Effective hole masses for a set of crystals that contain lead

This section reports the effective hole masses of 6 crystals that contain lead. The values were computed at the LDA level using SIESTA 5.4.2. The structures were not relaxed at the level used here. They were relaxed beforehand with r2SCAN. The mean atomic mass is not a calculated result. It follows directly from the chemical formula.

| crystal | structure | mean atomic mass (u) | hole mass (mₑ) |
|---|---|---|---|
| Zn5PbTe6 | P3m1 | 108.31 | 0.32 |
| Zn2Pb2SeS3 | P3m1 | 90.04 | 0.72 |
| ZrIn2PbO6 | R32 | 62.41 | 1.96 |
| Mg2PbS3O12 | P6_3/m | 30.22 | 2.40 |
| SrHf2Si6PbO18 | P312 | 39.58 | 2.57 |
| Sc2ZrPbO6 | R32 | 48.43 | 2.86 |

The effective hole mass ranges from 0.32 mₑ for Zn5PbTe6 to 2.86 mₑ for Sc2ZrPbO6. Crystals with a larger effective hole mass tend to have a lower mean atomic mass. The tendency does not hold for Sc2ZrPbO6 and Mg2PbS3O12. Of the two, Sc2ZrPbO6 has the larger effective hole mass, at 2.86 mₑ compared with 2.40 mₑ. Its mean atomic mass, however, is higher: 48.43 u compared with 30.22 u.